For 15 point defects in crystals that contain gallium, the table gives the distance to the site's neighbours and change in volume per atom as calculated with PBEsol. The calculations were run in the unnamed code.

\begin{tabular}{lrrrr}
\hline
crystal & crystal structure & defect & mean distance to neighbours (Å) & change in volume (\%) \\
\hline
Li2AlGaO4 & C222\_1 & Cd-doped, cell of 32 atoms & 2.2464 & 4.70 \\
Ga3In2AsN4 & P1 & Sn-doped, cell of 30 atoms & 2.1326 & 2.57 \\
AlGa7N8 & P3m1 & 14.3\% Mg & 2.0505 & 1.83 \\
HfTiGa4 & I-4m2 & In-doped, cell of 24 atoms & 2.8749 & 1.81 \\
Ga2AsP & P-4m2 & 25\% Ge & 2.4511 & 1.74 \\
AlGa2As3 & Imm2 & Bi-doped, +0.75\% biaxial strain in the (001) plane, cell of 30 atoms & 2.6585 & 1.44 \\
Al3Ga4Sb7 & Cm & Te-doped, cell of 42 atoms & 2.7564 & 1.11 \\
Ga5As4P & Cm & Se-doped, cell of 50 atoms & 2.5492 & 1.10 \\
Al4GaInN6 & Cm & O-doped, cell of 48 atoms & 2.0078 & 0.79 \\
ThGa2 & I4\_1/amd & 5\% In, +1.6\% biaxial strain in the (001) plane & 2.5428 & 0.68 \\
Ga2InSbAs2 & Imm2 & 10\% Si, −1\% biaxial strain in the (001) plane & 2.4590 & 0.37 \\
Al5GaAs3P3 & P3m1 & Zn-doped, cell of 48 atoms & 2.4038 & -0.19 \\
GaFe3 & P6\_3/mmc & Mn-doped, cell of 24 atoms & 2.5271 & -0.52 \\
Ga2AsN & P3m1 & C-doped, cell of 32 atoms & 2.0416 & -0.75 \\
Ga4InCu3O8 & Pmm2 & Si-doped, cell of 32 atoms & 1.8276 & -1.15 \\
\hline
\end{tabular}

The change in volume per atom does not follow the distance to the site's neighbours in any obvious pattern here.